Values of minimum direct gaps for 8 crystals that contain magnesium are given below. They were calculated with VASP at the HSE06 level. Structures were taken from an earlier relaxation with PBEsol. Mean atomic mass comes from the chemical formula, not from the calculations.

| crystal | minimum direct gap (eV) | mean atomic mass (u) |
|---|---|---|
| MgIn2Te4 (I-4) | 1.89 | 109.19 |
| MgZn3Te4 (P-43m) | 2.30 | 91.36 |
| BaCaMg4Sb4 (P2/m) | 1.41 | 76.17 |
| MgMnTeSe (Cm) | 1.08 | 71.45 |
| MgCdS2 (P4/mmm) | 2.56 | 50.21 |
| Mg5TeS4 (I-4m2) | 2.89 | 37.74 |
| MgTiO3 (R-3) | 5.33 | 24.03 |
| Mg2SiO4 (P-3m1) | 6.59 | 20.10 |

In most cases, the crystal with the higher mean atomic mass has the smaller minimum direct gap. An exception: MgIn2Te4 has a higher mean atomic mass than MgMnTeSe (109.19 u against 71.45 u), yet its minimum direct gap of 1.89 eV is larger than the 1.08 eV of MgMnTeSe. For Mg2SiO4 the minimum direct gap is 6.59 eV, the largest value here. For MgMnTeSe it is 1.08 eV, the smallest value.